We calculated the formation energy, Fermi velocity and mean nearest-neighbour distance of 20 crystals that contain magnesium with r2SCAN, using the unnamed code, and the results are listed below. The mean atomic mass does not come out of the calculations but follows from the chemical formula.

```
crystal      structure  formation energy (eV/atom)  mean Fermi velocity (×10⁵ m/s)  mean atomic mass (u)  mean nearest-neighbour distance (Å)
MgAl              R-3m                      0.0542                          12.500                  25.6                                2.969
MgVN2             P3m1                     -0.9625                           1.205                  25.8                                1.994
Mg2Zn     antifluorite                      0.0567                           9.583                  38.0                                2.777
Li2MgSb         P4/mmm                     -0.4846                           8.702                  40.0                                2.999
SrMg3            Fm-3m                     -0.0169                           5.752                  40.1                                3.327
Mg2Cd     antifluorite                      0.0515                           9.811                  53.7                                2.902
MgZn2Cu         P4/mmm                     -0.0732                          12.331                  54.7                                2.614
Mg2ZnAg        Heusler                     -0.1345                          13.265                  55.5                                2.843
Mg2Sb     antifluorite                     -0.1867                           7.852                  56.8                                2.972
MgRh         CsCl type                     -0.4655                           7.413                  63.6                                2.676
MgNi2Sn        Heusler                     -0.2314                           6.695                  65.1                                2.646
MgZnSn    half-Heusler                     -0.1229                           9.020                  69.5                                2.761
MgHgS2          P4/mmm                     -0.8348                           5.129                  72.3                                2.692
LiMgBi    half-Heusler                     -0.3189                           6.335                  80.1                                2.817
MgAgSn    half-Heusler                     -0.1526                          10.214                  83.6                                2.806
MgPd3       Cu3Au type                     -0.4691                           3.313                  85.9                                2.780
MgIn3           I4/mmm                     -0.0618                          13.062                  92.2                                3.217
MgScTlAg         F-43m                     -0.2811                           7.201                  95.4                                2.990
MgPb              R-3m                     -0.0872                          13.955                 115.8                                3.132
MgTaPt2         P4/mmm                     -0.7991                           6.678                 148.9                                2.786
```

On the whole, a higher formation energy goes with a higher Fermi velocity in this table. Expect some exceptions. The tendency does not hold for SrMg3 and Li2MgSb. The formation energy of SrMg3 is -0.0169 eV/atom and that of Li2MgSb is -0.4846 eV/atom, but the Fermi velocity of SrMg3 (5.752 ×10⁵ m/s) is lower than that of Li2MgSb (8.702 ×10⁵ m/s). We see the same kind of exception with Mg2Zn and Mg2ZnAg. With 0.0567 eV/atom, Mg2Zn has a higher formation energy than Mg2ZnAg at -0.1345 eV/atom, but Mg2Zn has a Fermi velocity of 9.583 ×10⁵ m/s, which is lower than the 13.265 ×10⁵ m/s found for Mg2ZnAg. MgPb comes out on top in Fermi velocity, at 13.955 ×10⁵ m/s, while MgVN2 sits at the bottom with 1.205 ×10⁵ m/s. Averaged over the 4 crystals that contain zinc, the Fermi velocity is 11.050 ×10⁵ m/s, compared with 7.864 ×10⁵ m/s for the rest.